Calculated effective electron mass and effective hole mass of crystals of three elements

Calculated with r2SCAN+D3(BJ) in VASP 6.6.1, the effective electron mass and effective hole mass of 9 crystals of three elements are collected in the table below. The crystal structures had been relaxed with PBE+D3(BJ) before these calculations. The mean atomic mass is not a calculated result but follows from the formula.

```
crystal   structure  electron mass (mₑ)  hole mass (mₑ)  mean atomic mass (u)
Ga3InSe4       P3m1                 0.1             0.3                 79.98
In2SeS        P-3m1                 0.1             0.3                 85.17
MgSn3O4        P4mm                 0.4             1.0                 55.55
ZnPb3O4        P4mm                 0.5             1.7                 93.87
Mg2SnBr6       C2/m                 1.2             1.0                 71.86
ZnSn3O4        P4mm                 0.5             0.9                 60.69
AlB5As6        Amm2                 0.2             0.5                 44.21
Mg3ZnO4        P4mm                 0.3             0.7                 25.29
SnPb3I8        P2/m                 0.4             1.1                146.29
```

Averaged over the 4 crystals that contain oxygen, the effective hole mass comes to 1.1 mₑ. For the others the mean is 0.6 mₑ. In general, a larger effective hole mass goes with a larger effective electron mass in this table. With an effective hole mass of 1.1 mₑ, SnPb3I8 exceeds ZnSn3O4 (0.9 mₑ) in this respect, yet the effective electron mass of SnPb3I8, 0.4 mₑ, is smaller than that of ZnSn3O4, 0.5 mₑ.